The table lists the defect formation energy, outward shift of the neighbours and maximum shift of a host atom of 9 oxygen vacancies, calculated with LDA in VASP.

| crystal | crystal structure | defect | defect formation energy (eV) | mean outward shift of neighbours (Å) | max. shift of a host atom (Å) |
|---|---|---|---|---|---|
| ZnCuO2 | P3m1 | O vacancy (next to 3 Cu and 1 Zn), cell of 35 atoms | 2.40 | 0.47 | 0.8 |
| Ba2LiOsO6 | Fm-3m | O vacancy, cell of 29 atoms | 3.69 | 0.14 | 0.4 |
| Ba2Sr2RuMoO8 | Amm2 | O vacancy (site 5 of 5), cell of 27 atoms | 5.34 | -0.11 | 0.4 |
| HfTi2VO8 | Cmmm | O vacancy (next to 1 Hf, 1 Ti and 1 V), cell of 23 atoms | 5.52 | 0.29 | 0.3 |
| MgZnO2 | P3m1 | O vacancy (site 2 of 8), cell of 47 atoms | 4.34 | -0.24 | 0.3 |
| Zr3NbO8 | Pmm2 | O vacancy (site 2 of 6), cell of 23 atoms | 5.89 | -0.08 | 0.3 |
| KLiMnO2 | C2/m | O vacancy (5-fold site), cell of 29 atoms | 5.79 | 0.03 | 0.2 |
| Ba2SrTi3O9 | P4mm | O vacancy (site 3 of 6), cell of 29 atoms | 5.95 | 0.11 | 0.1 |
| Na3ClO | Pm-3m | O vacancy, cell of 34 atoms | 5.42 | 0.06 | 0.1 |

Of all entries, the O vacancy in Ba2SrTi3O9 has the highest defect formation energy (5.95 eV) and the O vacancy in ZnCuO2 the lowest (2.40 eV). As a rule, where the defect formation energy is higher, the maximum shift of a host atom is smaller. The O vacancy in Zr3NbO8 and the O vacancy in Na3ClO run against this: the O vacancy in Zr3NbO8 has the higher defect formation energy (5.89 eV against 5.42 eV), yet its maximum shift of a host atom is larger (0.3 Å against 0.1 Å). The defect formation energy hardly differs between the O vacancy in Ba2Sr2RuMoO8 (5.34 eV) and the O vacancy in Na3ClO (5.42 eV), while the maximum shift of a host atom does (0.4 Å against 0.1 Å).